The following table gathers 7 crystals that contain boron, together with their minimum direct gaps as calculated at the PBEsol0 level in PySCF. The structures entering these calculations come from an earlier relaxation with PBEsol. The mean atomic mass is included for comparison. It follows from the formula rather than from any calculation.

\begin{tabular}{lrr}
\hline
crystal & mean atomic mass (u) & minimum direct gap (eV) \\
\hline
GaBAs2 (P-4m2) & 58 & 1.93 \\
AlBAs2 (R3m) & 47 & 1.92 \\
AlBAs2 (P-4m2) & 47 & 2.02 \\
B2SbP (P-4m2) & 44 & 1.98 \\
ScIn2BN4 (P3m1) & 43 & 2.27 \\
AlBN2 (P-4m2) & 16 & 4.99 \\
BN (wurtzite) & 12 & 10.66 \\
\hline
\end{tabular}

There is a general tendency in the table for the mean atomic mass to decrease as the minimum direct gap increases. Contrary to this tendency, GaBAs2 has a larger minimum direct gap than AlBAs2 (R3m) (1.93 eV against 1.92 eV), while its mean atomic mass is higher (58 u against 47 u). Of all the crystals here, BN has the largest minimum direct gap (10.66 eV), while AlBAs2 (R3m) has the smallest (1.92 eV). The 3 crystals that contain nitrogen have a mean minimum direct gap of 5.97 eV, while the others average 1.96 eV.